Here we compare 18 films with (100) faces by their electron affinity, minimum direct gap and ionisation energy. All values come from calculations with LDA in CP2K 2026.2. Before these calculations, the crystal structures were relaxed with r2SCAN.

| crystal | crystal structure | film | electron affinity (eV) | minimum direct gap (eV) | ionisation energy (eV) |
|---|---|---|---|---|---|
| CdAg2SiS4(100) | I-42m | 8.3 Å | 5.62 | 0.406 | 5.9 |
| Si5C(100) | I-4m2 | 5.4 Å, H-capped | 3.71 | 0.433 | 4.1 |
| In5Sb3P2(100) | Imm2 | 6.6 Å | 4.65 | 0.531 | 5.0 |
| YSc4N5(100) | I4/m | 10.8 Å | 3.61 | 0.571 | 3.9 |
| In3SbAs2(100) | I-4m2 | 8.8 Å | 4.21 | 0.576 | 4.8 |
| GaTlTe2(100) | I4/mcm | 12.5 Å | 4.88 | 0.637 | 5.5 |
| AlGa4Sb5(100) | Imm2 | 8.8 Å | 4.09 | 0.659 | 4.7 |
| In5Sb2As3(100) | I-4m2 | 4.4 Å | 3.99 | 0.876 | 4.9 |
| YSc2InN4(100) | I4/mmm | 11.6 Å | 3.27 | 0.892 | 4.2 |
| Ga2In3P5(100) | C2 | 18.0 Å | 3.71 | 1.040 | 4.7 |
| SiSn(100) | Imm2 | 8.4 Å, H-capped | 3.42 | 1.155 | 4.6 |
| LaCuSO(100) | P4/nmm | 5.9 Å | 2.91 | 1.351 | 3.8 |
| Zn5TeS4(100) | I-4m2 | 5.9 Å | 3.80 | 1.383 | 5.2 |
| Si3Sn(100) | P2/m | 5.7 Å, H-capped | 3.61 | 1.383 | 4.9 |
| AlInP2(100) | P-4m2 | 14.0 Å | 4.53 | 1.386 | 5.4 |
| Al2Ga3As5(100) | I-4m2 | 4.0 Å | 3.77 | 1.704 | 5.5 |
| ZnCd2Se2S(100) | I-4m2 | 4.2 Å | 3.88 | 1.963 | 5.8 |
| TiGeO4(100) | I-4m2 | 5.6 Å | 4.86 | 2.267 | 7.0 |

The electron affinity ranges from 2.91 eV for LaCuSO(100) to 5.62 eV for CdAg2SiS4(100). Crystals with a larger electron affinity mostly have a higher ionisation energy as well. Compare In5Sb3P2(100) with ZnCd2Se2S(100): the electron affinity is 4.65 eV for In5Sb3P2(100) and 3.88 eV for ZnCd2Se2S(100), while the ionisation energy is 5.0 eV and 5.8 eV. So the crystal with the larger electron affinity here has the lower ionisation energy. The comparison of In3SbAs2(100) with Al2Ga3As5(100) shows the same kind of departure. With 4.21 eV against 3.77 eV, In3SbAs2(100) has the larger electron affinity, but its ionisation energy of 4.8 eV is lower than that of Al2Ga3As5(100), which is 5.5 eV. Although the electron affinity of Si5C(100) (3.71 eV) almost equals that of Al2Ga3As5(100) (3.77 eV), their ionisation energies differ clearly: 4.1 eV against 5.5 eV.